Below you'll find 13 films that contain carbon with their density of states near the Fermi level, work function and surface energy. These are calculated values. The method was r2SCAN, run in VASP.

| crystal | crystal structure | film | DOS within 0.2 eV of the Fermi level (states/eV per atom) | work function (eV) | surface energy (J/m²) |
|---|---|---|---|---|---|
| Hf3CN2(001) | Immm | 19.3 Å | 0.311 | 2.755 | 2.8 |
| Zr2TaC2N(001) | I4/mmm | 6.8 Å | 0.295 | 2.960 | 1.7 |
| Zr2CS(11-20) | P6_3/mmc | 6.8 Å | 0.534 | 3.231 | 2.3 |
| Sc3CoC4(100) | Immm | 3.4 Å | 0.848 | 3.276 | 2.0 |
| Ti2CN(010) | Cmmm | 17.0 Å | 0.276 | 3.454 | 1.6 |
| Hf2Ti2C3N(11-20) | R-3m | 4.7 Å | 0.350 | 3.709 | 3.7 |
| TaNbC2(11-20) | R-3m | 6.3 Å | 0.391 | 4.036 | 3.3 |
| TaNbCN(11-20) | P3m1 | 7.5 Å | 0.523 | 4.208 | 3.1 |
| Nb2PC(11-20) | P6_3/mmc | 4.9 Å | 0.484 | 4.260 | 2.4 |
| PaC2(001) | I4/mmm | 9.1 Å | 0.733 | 4.360 | 1.6 |
| ThPt2B2C(100) | I4/mmm | 3.8 Å | 0.436 | 4.369 | 1.9 |
| WMo2C3(010) | Cm | 7.2 Å | 0.414 | 4.403 | 3.7 |
| Ge3C2(110) | Imm2 | 4.9 Å | 0.314 | 4.668 | 1.8 |

The density of states near the Fermi level ranges from 0.276 states/eV per atom for Ti2CN(010) to 0.848 states/eV per atom for Sc3CoC4(100). I see no clear relation between work function and density of states near the Fermi level in this table.